The table below gives the density of states near the Fermi level and mean nearest-neighbour distance of 7 films that contain silver, as calculated with vdW-DF-C09 in SIESTA 5.4.2.

```
crystal          crystal structure                    film  DOS within 0.2 eV of the Fermi level (states/eV per atom)  mean nearest-neighbour distance (Å)
Li4Cd2AgHg(110)                  –  9 Å, Hg at the surface                                                      0.421                                2.809
Li4Cd2AgAu(110)                  –  9 Å, Au at the surface                                                      0.487                                2.734
Li2CdAg(110)                     –  9 Å, Ag at the surface                                                      0.518                                2.758
Li4Cd2CuAg(110)                  –  9 Å, Cu at the surface                                                      0.525                                2.642
TiTaAl2Ag4(110)                  –  8 Å, Ta at the surface                                                      0.660                                2.691
TiNbAl2Ag4(110)                  –  8 Å, Nb at the surface                                                      0.804                                2.716
Ag3O4(010)                  P2_1/c                   4.6 Å                                                      0.872                                2.050
```

The density of states near the Fermi level ranges from 0.421 states/eV per atom for Li4Cd2AgHg(110) to 0.872 states/eV per atom for Ag3O4(010). A tendency can be seen for the density of states near the Fermi level to be lower where the mean nearest-neighbour distance is larger. An exception is seen with TiNbAl2Ag4(110) and Li4Cd2CuAg(110): TiNbAl2Ag4(110) has the larger mean nearest-neighbour distance (2.716 Å against 2.642 Å), yet its density of states near the Fermi level (0.804 states/eV per atom) is higher than that of Li4Cd2CuAg(110) (0.525 states/eV per atom).